# Calculated density, mean nearest-neighbour distance and formation energy of crystals that contain silicon

For 11 crystals that contain silicon, the density, mean nearest-neighbour distance and formation energy below were calculated with PBEsol using VASP.

| crystal | structure | density (g/cm³) | mean nearest-neighbour distance (Å) | formation energy (eV/atom) |
|---|---|---|---|---|
| HfW2SiO10 | Pmm2 | 7.05 | 1.816 | −2.3914 |
| SiGeO4 | Pnc2 | 5.39 | 1.786 | −2.2442 |
| Ni3IrSi8 | Pm-3m | 6.06 | 2.350 | −0.4990 |
| Ta3Ir3SiGe2 | P-6 | 15.74 | 2.501 | −0.5218 |
| TiSiGe | P2/c | 5.62 | 2.537 | −0.5800 |
| CdSiSb2 | I-42d | 5.34 | 2.643 | 0.0913 |
| ZrSi2GeS8 | I-4 | 3.59 | 2.222 | −0.5764 |
| NiIr3Si8 | Pm-3m | 8.11 | 2.369 | −0.5590 |
| Co2Ni3Si10 | Immm | 5.02 | 2.298 | −0.5459 |
| Ti3CoPt2Si2Ge | Amm2 | 9.37 | 2.414 | −0.8975 |
| Si3Ge4Pb | P-4m2 | 5.16 | 2.448 | 0.1361 |

The density ranges from 3.59 g/cm³ for ZrSi2GeS8 to 15.74 g/cm³ for Ta3Ir3SiGe2. In this table, the formation energy does not follow the density in any clear way.